## Calculated change in volume per atom and distance to the site's neighbours of point defects in crystals that contain indium

Calculated values of change in volume per atom and distance to the site's neighbours are reported here for 19 point defects in crystals that contain indium. All calculations used r2SCAN+rVV10 as implemented in the unnamed code.

| crystal | crystal structure | defect | change in volume (%) | mean distance to neighbours (Å) |
|---|---|---|---|---|
| AlInB2P4 | Amm2 | Sn-doped, cell of 32 atoms | 1.47 | 2.473 |
| In2S3 | R-3c | I-doped, cell of 30 atoms | 4.19 | 3.105 |
| Ga3InTeSe3 | P3m1 | Si-doped, cell of 32 atoms | 0.00 | 2.394 |
| InN | wurtzite | Cr-doped, cell of 48 atoms | −1.07 | 1.898 |
| AgInTe2 | I-42d | Cd-doped, cell of 32 atoms | −0.53 | 2.807 |
| In3AgP2Te2 | P-4m2 | Sb-doped, cell of 32 atoms | 1.28 | 2.834 |
| GaInSbAs | Pmm2 | Pb-doped, cell of 32 atoms | 2.42 | 2.859 |
| ScGaInSb3 | I4mm | Hg-doped, cell of 30 atoms | −0.46 | 2.994 |
| Sc3Ga2InN6 | Cm | C-doped, cell of 24 atoms | 1.07 | 2.235 |
| InAs | wurtzite | Ge-doped, cell of 36 atoms | −0.30 | 2.519 |
| CuInS2 | I-42d | Cl-doped, cell of 32 atoms | 2.05 | 2.700 |
| InS | Pnnm | 12.5% Pb | −2.26 | 2.827 |
| GaInTe2 | I4/mcm | Ti-doped, cell of 32 atoms | 0.69 | 2.635 |
| In6SbAs2P3 | P31m | 5.56% Pb | 1.35 | 2.755 |
| Al2GaInO6 | R3 | Mo-doped, cell of 40 atoms | 2.86 | 2.091 |
| AlGaIn2O6 | R3 | Sn-doped, cell of 40 atoms | 3.47 | 2.066 |
| GaInSb2 | P3m1 | Pb-doped, cell of 36 atoms | 1.07 | 2.906 |
| InSe | P6_3/mmc | Mo-doped, cell of 32 atoms | −4.16 | 2.731 |
| Al4GaInN6 | Cm | C-doped, cell of 48 atoms | 0.74 | 1.998 |

Of all entries, I-doped In2S3 shows the largest change in volume per atom (4.19 %) and Mo-doped InSe the smallest (−4.16 %). No clear relation between distance to the site's neighbours and change in volume per atom is seen in this table. Averaged over the 4 entries that contain aluminium, the change in volume per atom is 2.13 %, compared with 0.36 % for the rest.